### Outward shift of the neighbours, maximum shift of a host atom and maximum gap near the Fermi level for a set of gallium vacancies

For 15 gallium vacancies we calculated the outward shift of the neighbours, maximum shift of a host atom and maximum gap near the Fermi level with PBE, running VASP, and the results are summarised below.

```
crystal     crystal structure                                      defect  mean outward shift of neighbours (Å)  max. shift of a host atom (Å)  max. gap near the Fermi level (eV)
Ga3AlAs4                 P3m1  Ga vacancy (site 1 of 3), cell of 31 atoms                                 -0.19                           0.25                                 0.3
AlGaIn2N4                P3m1                Ga vacancy, cell of 31 atoms                                  0.29                           0.35                                 0.4
AlGaInAs3                Imm2                Ga vacancy, cell of 29 atoms                                 -0.18                           0.29                                 0.4
AlGa4InN6                P3m1  Ga vacancy (site 2 of 4), cell of 35 atoms                                  0.25                           0.26                                 0.4
Sc2GaN3                 P-3m1                Ga vacancy, cell of 23 atoms                                  0.12                           0.12                                 1.1
AgGaS2                  I-42d                Ga vacancy, cell of 31 atoms                                 -0.03                           0.23                                 1.1
GaP                  wurtzite                Ga vacancy, cell of 35 atoms                                 -0.10                           0.13                                 1.1
Al3Ga2InN6                 Cm  Ga vacancy (site 1 of 2), cell of 35 atoms                                  0.20                           0.29                                 1.3
GaInO3                    R32                Ga vacancy, cell of 39 atoms                                  0.20                           0.24                                 1.4
Al2GaBN4                 Aem2                Ga vacancy, cell of 31 atoms                                  0.14                           0.15                                 1.9
Al2GaN3                    Cm  Ga vacancy (site 1 of 2), cell of 35 atoms                                  0.16                           0.17                                 2.3
CsGaS2                   C2/c                Ga vacancy, cell of 31 atoms                                 -0.12                           0.89                                 2.4
AlGa3O6                    Cm  Ga vacancy (site 1 of 3), cell of 29 atoms                                  0.17                           0.34                                 2.5
Mg2AlGa3O8                 Cm  Ga vacancy (4-fold site), cell of 27 atoms                                  0.23                           0.26                                 2.6
LaYAlGaO6                  R3                Ga vacancy, cell of 39 atoms                                  0.12                           0.32                                 4.6
```

The Ga vacancy in AlGaIn2N4 has the largest outward shift of the neighbours in the table (0.29 Å), and the Ga vacancy in Ga3AlAs4 the smallest outward shift of the neighbours (-0.19 Å). In this table there is no clear relation between outward shift of the neighbours and maximum shift of a host atom. Of the crystals listed, 6 contain nitrogen. Their mean outward shift of the neighbours is 0.19 Å, compared with 0.01 Å for the rest.